Using GPAW 26.7.0, the minimum direct gap and ionisation energy of 11 films with (100) faces were calculated with PBEsol. The results are set out in the table below. All structures had first been relaxed with PBE, and the calculations were then done on them.

```
crystal,crystal structure,film,minimum direct gap (eV),ionisation energy (eV)
HfTiO4(100),P-42_1m,9.5 Å,2.8,7.6
TiO2(100),C2/m,11.7 Å,3.0,7.6
Ga2O3(100),C2/m,12.1 Å,1.9,7.1
Al2O3(100),C2/m,17.4 Å,4.4,6.9
YTaO4(100),I-4m2,8.0 Å,3.9,6.6
ZrO2(100),P4_2/nmc,3.6 Å,3.6,6.3
LiNO2(100),Imm2,9.9 Å,2.7,6.1
GaInN2(100),Pmn2_1,5.1 Å,0.5,5.4
Ga2SbAsP2(100),Imm2,5.9 Å,0.3,5.1
SrSnN2(100),P4/nmm,8.0 Å,0.2,3.8
Na2ZnSnSb2(100),–,"9 Å, Sn at the surface",0.4,3.8
```

There is a tendency for minimum direct gap and ionisation energy to go together: a larger minimum direct gap generally comes with a higher ionisation energy. Not every pair fits, however. For YTaO4(100) and HfTiO4(100) the minimum direct gap is 3.9 eV and 2.8 eV, and the ionisation energy is 6.6 eV and 7.6 eV, so the larger minimum direct gap here goes with the lower ionisation energy.